Crystals of space group R3 that contain bismuth and their calculated density and lattice parameter a

Calculated values of the density and lattice parameter a are reported here for 9 crystals of space group R3 that contain bismuth. All calculations used PBEsol as implemented in SIESTA.

```
crystal	density (g/cm³)	a (Å)
K2BiSbO6	5.07	5.645
Li2NbBiO6	6.08	5.264
BaSrScBiO6	6.63	5.910
MnFe2BiO6	6.94	5.268
Ti2RuBiO6	7.32	5.461
LiAgBi2O6	7.58	5.672
MnFeBiSbO6	7.62	5.488
LiHf2BiO6	8.65	5.595
InAu4Bi	15.07	5.570
```

The largest lattice parameter a in the table belongs to BaSrScBiO6 (5.910 Å). The smallest belongs to Li2NbBiO6 (5.264 Å). No clear relation between density and lattice parameter a is evident in this table.